### Defect formation energy and density of states near the Fermi level of point defects in crystals that contain phosphorus

Here are 7 point defects in crystals that contain phosphorus, and for each one we've got the defect formation energy and density of states near the Fermi level, computed with PBE using VASP 6.6.1.

```
crystal    crystal structure                                               defect  defect formation energy (eV)  DOS within 0.4 eV of the Fermi level (states/eV per atom)
Ti2P                   P-62m     Ti-on-P antisite (site 1 of 2), cell of 27 atoms                           6.0                                                       0.84
Hf2Si2PI                P4mm  Hf vacancy (next to 4 P and 4 Si), cell of 23 atoms                           5.1                                                       0.41
CaMgHf2P4             P4/mmm                         Mg vacancy, cell of 31 atoms                           3.4                                                       0.37
Zr2Ge2PCl               P4mm                  Cl-on-Ge antisite, cell of 24 atoms                           1.2                                                       0.37
ZnSnAsP                  R3m                   Zn-on-P antisite, cell of 28 atoms                           0.8                                                       0.18
Ga4B2SbP5               P3m1           Ga vacancy (site 1 of 4), cell of 35 atoms                           2.0                                                       0.16
Ga2SbP                   R3m                   Sb-on-P antisite, cell of 28 atoms                           0.3                                                       0.05
```

Of all the crystals listed, the Ti-on-P antisite in Ti2P comes out with the highest defect formation energy, 6.0 eV, while the Sb-on-P antisite in Ga2SbP has the lowest, 0.3 eV. Roughly speaking, crystals with a higher defect formation energy tend to have a higher density of states near the Fermi level too. One exception is the Ga vacancy in Ga4B2SbP5 against the Cl-on-Ge antisite in Zr2Ge2PCl: the Ga vacancy in Ga4B2SbP5 has the higher defect formation energy (2.0 eV versus 1.2 eV), but its density of states near the Fermi level is lower, 0.16 states/eV per atom versus 0.37 states/eV per atom. The defect energies are for neutral defects, with atoms exchanged with the pure elements.